## Calculated bulk modulus and elastic constant C13 for crystals of three elements

This table gives computed bulk modulus and elastic constant C13 for 9 crystals of three elements. The calculations used SevenNet-0 as implemented in SevenNet.

```
crystal    structure  bulk modulus (GPa)  C13 (GPa)
GaIn2Sb3        P3m1                  37         27
Pb2SbF        P4/mmm                  46         32
In2TeS          R-3m                  50         43
LiErAg2       P4/mmm                  52         52
LaHS          P4/nmm                  82         61
Ce2ZrS6        P-3m1                  80         70
MgNiCu          P3m1                 106         72
Co3Pd4Sn4       P3m1                 129         96
TaCo2Ni         R-3m                 248        196
```

The bulk modulus spans from 37 GPa for GaIn2Sb3 to 248 GPa for TaCo2Ni. A higher elastic constant C13 usually goes with a higher bulk modulus in this set. Compare Ce2ZrS6 with LaHS. The elastic constant C13 is higher for Ce2ZrS6 (70 GPa against 61 GPa). The bulk modulus is lower for Ce2ZrS6 (80 GPa against 82 GPa).